Below are 15 crystals of space group Amm2. For each, the volume per atom and density are given. The values come from r2SCAN calculations in the unnamed plane-wave code.

```
crystal,volume per atom (Å³),density (g/cm³)
Th2LaCd3Ir3,22.6,12.366
Mn3Al2Re,12.1,9.255
GaCu4Ag2Sn,14.8,9.245
Zr2TeSe,22.1,7.296
NaTaO3,12.3,6.805
ZrTi2TaSi8,14.9,5.492
AlIn3P2N2,18.8,5.107
MgIn,23.6,4.891
In2BrCl,31.1,4.602
ZrTi2VSi8,14.5,4.412
PbP2H5CI3,25.4,3.632
Mg5Zn3,18.5,3.565
ScAl3N4,11.8,3.202
Sr4Al2PN,29.4,3.177
Si7Ge,20.4,2.734
```

The volume per atom is largest for In2BrCl, 31.1 Å³, and smallest for ScAl3N4, 11.8 Å³. Sorting by volume per atom gives no clear order in the density. Density follows from two numbers: the mean atomic mass and the volume per atom. Their ratio, in u per Å³, times 1.6605 gives g/cm³. Split the table. The 3 crystals that contain phosphorus average 24.5 Å³ in volume per atom. The others average 18.2 Å³. The calculations describe each crystal but not its preparation. Some of these crystals are purely theoretical.